The table lists the substitution energy, change in volume per atom and maximum atomic spin moment of 8 copper-doped crystals. All values were calculated with PBEsol in the unnamed code.

```
crystal   crystal structure                                                               defect  substitution energy (eV)  change in volume (%)  max. spin moment of an atom (μB)
CoF2               P4_2/mnm  Cu-doped, −1.6% biaxial strain in the (001) plane, cell of 24 atoms                     0.233                 0.176                             2.596
MnNi9Pt2               Cmmm                                           Cu-doped, cell of 24 atoms                     0.362                -1.482                             3.074
CoSi              CsCl type                                           Cu-doped, cell of 32 atoms                    -0.101                 0.007                             0.599
MgZn4O5              I4/mmm                                           Cu-doped, cell of 50 atoms                     2.210                -0.079                             0.575
CoSe              NiAs type                                           Cu-doped, cell of 36 atoms                     0.113                 1.137                             0.480
GaN             zinc blende                                           Cu-doped, cell of 32 atoms                     4.179                -0.055                             0.647
MnAlCo2             Heusler                                           Cu-doped, cell of 32 atoms                     0.999                 0.137                             2.681
SiC                    P3m1                                           Cu-doped, cell of 70 atoms                     5.298                 0.354                             0.547
```

In this table, the substitution energy says little about the change in volume per atom.

The defects are neutral. Their energies are for atoms exchanged with the pure elements.